**Results for point defects in crystals that contain oxygen: maximum gap near the Fermi level, change in volume per atom and distance to the site's neighbours**

For 15 point defects in crystals that contain oxygen, we calculated the maximum gap near the Fermi level, change in volume per atom and distance to the site's neighbours with PBE, using the unnamed code. The results are collected in the table below.

| crystal | crystal structure | defect | max. gap near the Fermi level (eV) | change in volume (%) | mean distance to neighbours (Å) |
|---|---|---|---|---|---|
| Ca4P2O | I4/mmm | Cl-doped, cell of 35 atoms | 1.44 | 4.75 | 2.537 |
| CdSO4 | Pmn2_1 | Cu-doped, cell of 24 atoms | 2.04 | 0.43 | 2.281 |
| MgZn3O4 | Cm | La-doped, cell of 32 atoms | 1.02 | 5.19 | 2.258 |
| SiGeO4 | Cmmm | Cl-doped, cell of 24 atoms | 1.77 | 9.77 | 2.222 |
| Zn2SiSnO6 | R3 | In-doped, cell of 40 atoms | 1.83 | 3.33 | 2.132 |
| Al3InO6 | R3 | Ge-doped, cell of 40 atoms | 2.81 | 1.75 | 2.061 |
| Cu2O | Pn-3m | Pd-doped, cell of 48 atoms | 0.21 | 0.49 | 2.056 |
| AlFe2BiO6 | R3 | Ti-doped, cell of 40 atoms | 0.52 | −2.31 | 2.048 |
| MnAl2O4 | spinel | Ga-doped, cell of 28 atoms | 1.98 | 1.23 | 2.018 |
| TaNbAl2N4O2 | P1 | 12.5% C | 1.35 | 1.90 | 1.985 |
| MgZnO2 | Cmmm | Al-doped, +1.6% biaxial strain in the (001) plane, cell of 32 atoms | 1.90 | −0.07 | 1.819 |
| Li4SiO4 | P-1 | F-doped, cell of 36 atoms | 4.36 | 2.85 | 1.786 |
| LaInCu2O4 | C2/m | 6.25% N, +2% biaxial strain in the (001) plane | 0.65 | −0.03 | 1.784 |
| SiO2 | P6_322 | N-doped, cell of 36 atoms | 4.35 | 0.67 | 1.687 |
| Ga3InO6 | Cm | 16.7% Si | 1.61 | 0.82 | 1.672 |

Of all the entries, F-doped Li4SiO4 reaches the largest maximum gap near the Fermi level (4.36 eV), while Pd-doped Cu2O has the smallest maximum gap near the Fermi level (0.21 eV). The change in volume per atom and the maximum gap near the Fermi level vary largely independently of each other across the table.